Calculated with MACE-MPA-0 in MACE 0.3.16, the mean nearest-neighbour distance and surface energy of 10 films with (100) faces are set out below.

| crystal | crystal structure | film | mean nearest-neighbour distance (Å) | surface energy (J/m²) |
|---|---|---|---|---|
| ZrHfTi4N6(100) | C2/m | 9.2 Å | 2.104 | 2.5 |
| ZrHfO4(100) | Pmmn | 5.4 Å | 2.100 | 1.6 |
| LuInO3(100) | C2/m | 17.5 Å | 2.147 | 1.0 |
| SrTiO3(100) | I4/mcm | 11.0 Å | 2.006 | 0.9 |
| PdPtGe2(100) | Pmn2_1 | 3.6 Å | 2.517 | 0.8 |
| La2SbTe3(100) | P4/nmm | 11.1 Å | 3.157 | 0.7 |
| Ba2CuO3(100) | Immm | 3.8 Å | 2.152 | 0.6 |
| Ni3Te2(100) | P2_1/m | 12.2 Å | 2.527 | 0.3 |
| Pd2TeSe3(100) | P2_1 | 18.9 Å | 2.555 | 0.2 |
| GeTe(100) | Pnma | 18.0 Å | 2.807 | 0.1 |

There is a general tendency for a higher surface energy to be accompanied by a smaller mean nearest-neighbour distance. The tendency does not hold for ZrHfTi4N6(100) and SrTiO3(100). Here the crystal with the higher surface energy, ZrHfTi4N6(100) (2.5 J/m² against 0.9 J/m²), has the larger mean nearest-neighbour distance (2.104 Å against 2.006 Å). The mean nearest-neighbour distance ranges from 2.006 Å for SrTiO3(100) to 3.157 Å for La2SbTe3(100).